# Calculated band gap, density and mean nearest-neighbour distance for crystals that contain nitrogen

I calculated the band gap, density and mean nearest-neighbour distance of 9 crystals that contain nitrogen with BLYP. The program used was SIESTA 5.4.2. The results are collected in the table.

```
crystal          band gap (eV)  density (g/cm³)  mean nearest-neighbour distance (Å)
Sc2BN3 (P6_3mc)          1.977              3.2                                 1.86
YScC3N6 (Cm)             1.964              3.1                                 1.44
ScGaN2 (P3m1)            1.956              4.3                                 2.04
TaN (WC type)            0.000             14.4                                 2.26
TaMoN2 (P-6m2)           0.000             11.5                                 2.23
HfN (WC type)            0.000             12.8                                 2.33
ZrHfN2 (P4/mmm)          0.000             10.0                                 2.31
PdCu3N (Pm-3m)           0.000              8.4                                 2.14
Ta6CN2 (P312)            0.000             14.8                                 2.20
```

The columns for mean nearest-neighbour distance and band gap show a trend. The band gap mostly decreases as the mean nearest-neighbour distance increases. One exception can be seen when Sc2BN3 is compared with YScC3N6. Sc2BN3 has the larger mean nearest-neighbour distance, 1.86 Å against 1.44 Å. But its band gap is larger, 1.977 eV against 1.964 eV.